# Calculated density and formation energy of crystals of space group P4/mmm

This table contains 18 crystals of space group P4/mmm. Their density and formation energy were not taken from experiment but calculated with PBEsol in VASP 6.6.1. No calculation is required for the mean atomic mass, which is fixed by the formula.

```
crystal      density (g/cm³)  mean atomic mass (u)  formation energy (eV/atom)
Ba3Zr2HfO9               7.0                  61.1                       -3.46
Sr3HfNb2O9               6.5                  51.4                       -3.13
Li2TaNbO6                5.3                  38.4                       -2.58
ZrTaPb2O6                9.5                  78.3                       -2.33
Ba2GeSnO6                7.1                  56.2                       -2.26
CsNb2InO7                5.5                  49.6                       -2.21
TiAl2Bi3O9               8.7                  58.2                       -2.14
SrLi4Se2Br2              3.2                  48.1                       -1.48
MgPb3O4                  8.8                  88.7                       -1.33
TiTaRu2                 12.1                 107.7                       -0.53
Al2Ru                    5.2                  51.7                       -0.47
TlAgI2                   7.8                 141.5                       -0.34
Ca6As2TeC                2.9                  53.0                       -0.29
TiRu2W                  12.6                 108.5                       -0.27
Ti3Zn5                   6.7                  58.8                       -0.20
InCu2Ag                  9.7                  87.4                        0.02
MnNi6Pd5                10.4                  78.3                        0.04
LaNbC2                   7.3                  64.0                        0.18
```

A tendency is seen for the mean atomic mass to be higher where the density is higher. One deviation is found for MnNi6Pd5 and TlAgI2. The density is 10.4 g/cm³ for MnNi6Pd5 and 7.8 g/cm³ for TlAgI2, while the mean atomic mass is 78.3 u and 141.5 u, so the mean atomic mass of MnNi6Pd5 is lower despite its higher density. The volume per atom is 30.188 Å³ for TlAgI2 and 12.442 Å³ for MnNi6Pd5. This difference is large enough to make TlAgI2 the less dense crystal despite its heavier atoms. An additional exception is observed when Li2TaNbO6 is compared with Ca6As2TeC. The density of Li2TaNbO6 is higher (5.3 g/cm³ against 2.9 g/cm³), whereas its mean atomic mass (38.4 u) is lower than that of Ca6As2TeC (53.0 u). For Ca6As2TeC, the mean atomic mass is higher than for Li2TaNbO6, yet the density is lower. This follows from the larger volume per atom of Ca6As2TeC, 30.731 Å³ compared with 12.120 Å³. When the table is divided into the 4 crystals that contain titanium and the rest, mean values of the density of 10.0 g/cm³ and 6.9 g/cm³ are found.

Calculations like these leave open whether all of the crystals can be made, and some of them exist only on paper.